**Calculated values of band gap, mean nearest-neighbour distance and density for crystals that contain oxygen**

For 15 crystals that contain oxygen, the band gap, mean nearest-neighbour distance and density were calculated with PBE, using VASP. The results are collected in the following table. PBE usually gives volumes slightly larger than measured, and so densities slightly too low. Whether every one of these crystals could be made was not settled by such calculations. Some were known only on paper.

| crystal | structure | band gap (eV) | mean nearest-neighbour distance (Å) | density (g/cm³) |
|---|---|---|---|---|
| K2SeO | P-6m2 | 0.425 | 2.5530 | 2.6 |
| Sr3Zr2PbO9 | P4/mmm | 1.108 | 2.2666 | 5.9 |
| Ba3Zr2TaO9 | P4/mmm | 0.000 | 2.2567 | 6.9 |
| BaNaHfBiO6 | P4/nmm | 1.230 | 2.2410 | 7.3 |
| NdRuO3 | cubic perovskite | 0.000 | 2.1431 | 7.9 |
| Sr2TaAlO6 | Fm-3m | 3.598 | 2.1080 | 6.6 |
| LuTiClO3 | C2/m | 3.099 | 2.0756 | 5.8 |
| TaNb3O8 | C2/m | 0.000 | 2.0280 | 6.8 |
| KYTi2O6 | Amm2 | 2.287 | 2.0137 | 4.4 |
| LaY2Al3O9 | P-3m1 | 3.026 | 2.0111 | 5.7 |
| Sc2TaNbO8 | Cmmm | 2.227 | 2.0091 | 5.6 |
| RbLiNb2O6 | R3 | 3.989 | 2.0040 | 3.7 |
| LuCoNiO4 | R3m | 0.000 | 1.9625 | 7.3 |
| HfV3O8 | Immm | 0.000 | 1.9466 | 6.0 |
| Au2BiAsO8 | C2 | 1.068 | 1.9189 | 6.5 |

Of all the crystals listed, K2SeO had the largest mean nearest-neighbour distance and Au2BiAsO8 the smallest. No clear relation between the mean nearest-neighbour distance and the density appeared in this table. For TaNb3O8 and KYTi2O6, the mean nearest-neighbour distance was almost the same (2.0280 Å and 2.0137 Å), while the density was not (6.8 g/cm³ and 4.4 g/cm³).